## Crystals of space group R-3m that contain carbon compared by lattice parameter a and band gap

Using VASP 6.6.1 and r2SCAN+D3(BJ), I worked out the lattice parameter a and band gap of 7 crystals of space group R-3m that contain carbon. The results are gathered in the table. I include the mean atomic mass for reference. It depends only on the formula.

| crystal | a (Å) | band gap (eV) | mean atomic mass (u) |
|---|---|---|---|
| B4C3 | 2.70 | 1.1 | 11 |
| ZnCN2 | 3.22 | 2.5 | 26 |
| Nb2CS2 | 3.28 | 0.0 | 52 |
| Al4C3 | 3.32 | 1.7 | 21 |
| ZnCdC2N4 | 3.37 | 2.7 | 32 |
| CdCN2 | 3.54 | 2.8 | 38 |
| Ba2C | 4.12 | 0.0 | 96 |

If I sort the table by lattice parameter a, Ba2C comes out on top at 4.12 Å and B4C3 at the bottom at 2.70 Å. The lattice parameter a and the mean atomic mass largely move in step: the larger the one, the higher the other, as a rule. The rule does not hold for ZnCdC2N4 compared with Nb2CS2. Its lattice parameter a is larger (3.37 Å versus 3.28 Å), but its mean atomic mass is lower (32 u versus 52 u).